### Calculated transverse speed of sound and shear modulus of crystals of space group Pm-3m

The transverse speed of sound and shear modulus of 12 crystals of space group Pm-3m were computed at the PBEsol level with SIESTA. The table below gives the results.

| crystal | transverse speed of sound (km/s) | shear modulus (GPa) |
|---|---|---|
| NbO | 4.7 | 161 |
| Mg3CuO4 | 5.0 | 110 |
| Mg3ZnS4 | 4.2 | 56 |
| Ca3CO | 4.5 | 56 |
| Ca3SiO | 4.6 | 56 |
| Ca3GeO | 4.0 | 53 |
| Sr4SeS3 | 2.9 | 33 |
| Ca3SnSe4 | 2.7 | 32 |
| Li8TeS3 | 3.5 | 27 |
| La3InSi | 2.1 | 23 |
| KNa3H4 | 3.4 | 16 |
| CsNa3Cl4 | 2.0 | 10 |

Of all entries, Mg3CuO4 gave the highest transverse speed of sound (5.0 km/s) and CsNa3Cl4 the lowest (2.0 km/s). The transverse speed of sound mostly rose with the shear modulus across the table. Against this, Sr4SeS3 had a higher shear modulus than Li8TeS3 (33 GPa and 27 GPa), while its transverse speed of sound was lower (2.9 km/s and 3.5 km/s).